# Calculated surface energy and mean nearest-neighbour distance in films with (001) faces that contain silicon

Calculations with PET-OMAD-S in UPET gave surface energy and mean nearest-neighbour distance for 9 films with (001) faces that contain silicon. The table collects the results.

```
crystal	crystal structure	film	surface energy (J/m²)	mean nearest-neighbour distance (Å)
TaSi2(001)	I4/mmm	16.3 Å	2.1	2.618
WSiGe(001)	C2/m	12.2 Å	1.6	2.590
HfSi(001)	Pnma	13.1 Å	2.3	2.551
HfSi2(001)	Cmcm	5.5 Å	1.8	2.519
TiSi(001)	Pnma	9.9 Å	2.5	2.454
VSi2(001)	Fddd	8.3 Å	2.2	2.441
Si(001)	I4_1/amd	9.8 Å	1.1	2.428
PdSi(001)	Pnma	6.1 Å	1.7	2.406
NiSi(001)	Pnma	11.2 Å	2.0	2.259
```

At 2.618 Å, TaSi2(001) has the largest mean nearest-neighbour distance in the table. At the other end stands NiSi(001), with 2.259 Å. In this table the surface energy and the mean nearest-neighbour distance show no clear relation.